Table of density, elastic constant C11 and bulk modulus for crystals of space group P4/mmm

This page collects density, elastic constant C11 and bulk modulus for 11 crystals of space group P4/mmm. All values come from SevenNet-0 calculations in SevenNet.

| crystal | density (g/cm³) | C11 (GPa) | bulk modulus (GPa) |
|---|---|---|---|
| ZnFeCo2 | 8.5 | 292 | 142.58 |
| CrGa2Fe | 8.0 | 199 | 120.36 |
| SrHf2SnO6 | 7.7 | 327 | 170.78 |
| Ba2TaSnO6 | 7.5 | 233 | 95.13 |
| Al2CoRu | 7.0 | 253 | 194.17 |
| TiNbC2 | 6.3 | 455 | 279.68 |
| ScZn2Ge | 6.1 | 125 | 91.16 |
| ZrTiCN | 6.0 | 414 | 250.90 |
| Cs2IBr | 4.1 | 8 | 5.90 |
| CaYAsS | 4.1 | 105 | 59.80 |
| KBaI2Br | 3.1 | 48 | 23.98 |

In most cases, a higher elastic constant C11 goes together with a higher bulk modulus. One departure is seen for ZnFeCo2, whose elastic constant C11 of 292 GPa is higher than the 253 GPa of Al2CoRu, while its bulk modulus of 142.58 GPa is lower than the 194.17 GPa of Al2CoRu.